# Crystals of space group R3m: minimum direct gap and density

The table below lists the minimum direct gap and density of 20 crystals of space group R3m, all calculated with PBEsol in VASP 6.6.1.

| crystal | minimum direct gap (eV) | density (g/cm³) |
|---|---|---|
| Ti3GeO8 | 3.51 | 2.0 |
| InGe3H3O6 | 2.39 | 4.0 |
| Na2Li2SO | 2.25 | 2.0 |
| LaTlAsCl | 2.09 | 5.9 |
| Zn2Be3Cd2S7 | 1.73 | 3.9 |
| Al3InAs2P2 | 1.65 | 3.7 |
| Zn3Al2O6 | 1.62 | 5.0 |
| Si9Ge | 1.35 | 2.7 |
| VInC2 | 1.17 | 5.8 |
| TiCdAsP | 1.14 | 4.6 |
| AlBSbAs | 1.14 | 4.7 |
| TiCdP2 | 1.00 | 4.0 |
| CaZn3O4 | 0.98 | 4.8 |
| MgZn3Cd3Se7 | 0.77 | 5.2 |
| VTlC2 | 0.67 | 8.1 |
| InBSbP | 0.63 | 5.4 |
| GaSb4N5 | 0.53 | 5.7 |
| AlIn4AsP4 | 0.50 | 4.6 |
| Zn2Ga2CdO6 | 0.25 | 6.1 |
| GaInN2 | 0.18 | 6.6 |

- If we separate the 3 crystals that contain germanium from the rest, the mean density comes to 2.9 g/cm³ for that group and 5.1 g/cm³ for the others.
- The minimum direct gap and the density are broadly linked in an inverse way, in that crystals with a larger minimum direct gap mostly show a lower density.
- Compare LaTlAsCl and AlIn4AsP4: the minimum direct gap is larger for LaTlAsCl (2.09 eV, against 0.50 eV), while the density is higher (5.9 g/cm³, against 4.6 g/cm³).